Calculated maximum gap near the Fermi level and substitution energy for strontium-doped crystals

We calculated the maximum gap near the Fermi level and substitution energy of 11 strontium-doped crystals with PBEsol in Quantum ESPRESSO 7.5. The table gives the values.

| crystal | crystal structure | defect | max. gap near the Fermi level (eV) | substitution energy (eV) |
|---|---|---|---|---|
| La2O3 | P-3m1 | Sr-doped, cell of 30 atoms | 3.905 | 3.683 |
| BaH2 | Pnma | Sr-doped, cell of 24 atoms | 2.477 | -0.052 |
| Ba2ZrTiO6 | Fm-3m | Sr-doped, cell of 40 atoms | 2.379 | 0.036 |
| BaO2 | I4/mmm | Sr-doped, cell of 24 atoms | 2.143 | 0.131 |
| LaCrO3 | R-3c | Sr-doped, cell of 40 atoms | 1.248 | 1.513 |
| Ba3Sc2S6 | I4/mmm | Sr-doped, cell of 33 atoms | 0.998 | 0.435 |
| Ba2SiTe4 | P2_1/m | Sr-doped, cell of 28 atoms | 0.854 | 0.451 |
| BaSnO3 | cubic perovskite | Sr-doped, cell of 35 atoms | 0.768 | 0.105 |
| KSb | P2_1/c | Sr-doped, cell of 32 atoms | 0.611 | -0.255 |
| Na6S5O | P3 | Sr-doped, cell of 36 atoms | 0.274 | -1.974 |
| Y2Sc2AlN5 | R3m | Sr-doped, cell of 30 atoms | 0.225 | 3.874 |

In this table, the maximum gap near the Fermi level and the substitution energy showed no clear relation.

Each defect was neutral, and its energy was calculated for exchange of atoms with the pure elements.